### Minimum direct gaps of crystals that contain lanthanum

This table covers 16 crystals that contain lanthanum. It gives their minimum direct gaps, calculated with LDA. The program was CP2K 2026.2. Structures: relaxed first with r2SCAN, a separate method. The mass column needs no calculation. The formula fixes it.

| crystal | mean atomic mass (u) | minimum direct gap (eV) |
|---|---|---|
| LaYO3 (Pnma) | 55 | 4.69 |
| LaY5Al2O12 (Cm) | 41 | 4.48 |
| KLaZrSnO6 (I-4) | 48 | 3.66 |
| LaGaO3 (R-3c) | 51 | 3.63 |
| LaYO3 (Cm) | 55 | 3.57 |
| LaYAl2O6 (P4/mmm) | 38 | 3.36 |
| La2YAl3O9 (P4/mmm) | 39 | 3.35 |
| La2SO2 (P-3m1) | 68 | 3.23 |
| LaYIn2O6 (P4/mmm) | 55 | 2.60 |
| La2YSc3O9 (P4/mmm) | 43 | 2.48 |
| LaAl2BiO6 (I-42m) | 50 | 2.32 |
| NaLaTi2O6 (P4/mmm) | 35 | 2.07 |
| LaPb2BiO6 (R-3) | 86 | 1.55 |
| La2NiHgO6 (R-3) | 63 | 0.99 |
| LaGe2BiO6 (R-3m) | 59 | 0.96 |
| LaTiNO2 (Pmma) | 47 | 0.66 |

The mean atomic mass does not predict the minimum direct gap here. No clear tendency is visible.